Calculated change in volume per atom and distance to the site's neighbours for point defects in crystals that contain oxygen

The table below lists the change in volume per atom and distance to the site's neighbours of 13 point defects in crystals that contain oxygen, calculated with AM05 in SIESTA 5.4.2.

| crystal | crystal structure | defect | change in volume (%) | mean distance to neighbours (Å) |
|---|---|---|---|---|
| TiNbO4 | Imm2 | 6.25% N | -0.332 | 1.9539 |
| RhBO3 | R-3c | Pb-doped, cell of 40 atoms | 5.241 | 2.3042 |
| Na3CuO2 | Ibam | Cd-doped, cell of 24 atoms | 1.920 | 2.3709 |
| CdO | rock salt | 12.5% Cr | -2.151 | 2.0812 |
| RuO2 | rutile | 12.5% Co | -2.028 | 1.9162 |
| WO3 | P4/ncc | Nb-doped, cell of 32 atoms | 3.916 | 1.9848 |
| MgZn5O6 | Cm | 16.7% N | -0.195 | 1.9486 |
| BaBiO3 | C2/m | 8.33% N | -0.768 | 2.1914 |
| Cu2O | Pn-3m | H-doped, cell of 24 atoms | -4.405 | 1.5939 |
| LiAg3O2 | Ibam | Cd-doped, cell of 24 atoms | 4.668 | 2.2546 |
| Sr2TaAlO6 | Fm-3m | 8.33% S | 8.224 | 2.3400 |
| Li3CrO4 | Pmn2_1 | 6.25% F | 0.106 | 1.9075 |
| Ba2LiOsO6 | Fm-3m | 4.17% S | 3.416 | 2.2594 |

Of all entries, Sr2TaAlO6 with 8.33% S has the largest change in volume per atom (8.224 %) and H-doped Cu2O the smallest (-4.405 %). In general, the larger the change in volume per atom, the larger the distance to the site's neighbours, although the trend is not strict. The trend does not hold for every pair. Li3CrO4 with 6.25% F has the larger change in volume per atom (0.106 % against -2.151 %), yet its distance to the site's neighbours is smaller than that of CdO with 12.5% Cr (1.9075 Å against 2.0812 Å).